# Computed outward shift of the neighbours and defect formation energy of selected iridium vacancies in crystals that contain silicon

I calculated the outward shift of the neighbours and defect formation energy for 8 iridium vacancies in crystals that contain silicon with PBEsol, using VASP 6.6.1, and list the results below.

| crystal | crystal structure | defect | mean outward shift of neighbours (Å) | defect formation energy (eV) |
|---|---|---|---|---|
| LaIrSi3 | I4mm | Ir vacancy, cell of 24 atoms | -0.1 | 3.680 |
| TiIrSi | Pnma | Ir vacancy, cell of 23 atoms | -0.2 | 3.144 |
| CoIrSi4 | P4/mmm | Ir vacancy, cell of 23 atoms | -0.1 | 2.984 |
| PtIrSi2 | Pmc2_1 | Ir vacancy, cell of 31 atoms | -0.1 | 2.483 |
| Ir2RuSi6 | P-3m1 | Ir vacancy, cell of 35 atoms | -0.2 | 2.471 |
| NiIrSi2 | Pmm2 | Ir vacancy, cell of 31 atoms | -0.1 | 1.936 |
| TiIrSi2 | Pmc2_1 | Ir vacancy, cell of 31 atoms | -0.2 | 1.592 |
| CoIrSi2 | P2_1 | Ir vacancy, cell of 31 atoms | -0.1 | 1.409 |

Sorting by outward shift of the neighbours does not bring the defect formation energy into any clear order.

The defects are neutral, and their energies are for atoms exchanged with the pure elements.